We report the bulk modulus, Young's modulus and mean nearest-neighbour distance of 7 crystals that contain gallium. Each value was calculated with PBE, as implemented in CP2K.

\begin{tabular}{lrrr}
\hline
crystal & bulk modulus (GPa) & Young's modulus (GPa) & mean nearest-neighbour distance (Å) \\
\hline
GaAgSi (half-Heusler) & 68.6 & 10.45 & 2.651 \\
GaTlAsP (R3m) & 52.0 & 76.05 & 2.484 \\
Y2GaAg (P4/mmm) & 66.1 & 82.46 & 3.121 \\
Ga2AsP (R3m) & 68.0 & 112.73 & 2.421 \\
GaIn2AsN2 (Imm2) & 94.7 & 116.58 & 2.144 \\
GaAlP2 (P3m1) & 78.5 & 120.47 & 2.386 \\
AlGa2BP4 (P-42m) & 92.4 & 153.01 & 2.179 \\
\hline
\end{tabular}

A larger mean nearest-neighbour distance is, in most cases, accompanied by a lower bulk modulus. The trend does not hold for GaAgSi and GaTlAsP. Although the mean nearest-neighbour distance of GaAgSi is larger (2.651 Å compared with 2.484 Å), its bulk modulus is higher, at 68.6 GPa against 52.0 GPa. Values of the mean nearest-neighbour distance lie between 2.144 Å, for GaIn2AsN2, and 3.121 Å, for Y2GaAg.